Table of volumes per atom for crystals of space group Pnma

This table collects calculated volumes per atom for 18 crystals of space group Pnma, obtained with SevenNet-0 in SevenNet 0.13.0. Values of mean atomic mass follow from each formula and are not outputs of the calculations.

```
crystal  volume per atom (Å³)  mean atomic mass (u)
YCu                     21.60                    76
CoAs                    13.46                    67
BiBrO                   22.91                   102
SrZnO2                  14.28                    46
CsSrBr3                 42.34                    92
CaRuO3                  11.75                    38
LuInO3                  13.02                    68
MnB                      8.33                    33
MgGeO3                   9.57                    29
CaH2                    11.92                    14
MgCO3                   10.00                    17
PtGe                    16.86                   134
PbZrO3                  14.60                    69
LaGaO3                  12.24                    51
V2O3                     9.88                    30
MgSiO3                   8.38                    20
FeHO2                    8.89                    22
ZrRuP                   15.49                    74
```

Where the volume per atom is larger, the mean atomic mass is usually higher too. Against this tendency, CaH2 combines a larger volume per atom than MnB (11.92 Å³ against 8.33 Å³) with a mean atomic mass that is lower (14 u against 33 u). In the series MgCO3 10.00 Å³, MgSiO3 8.38 Å³, MgGeO3 9.57 Å³, one element moves down its group, but the volume per atom neither rises nor falls throughout. The volume per atom ranges from 8.33 Å³ for MnB to 42.34 Å³ for CsSrBr3.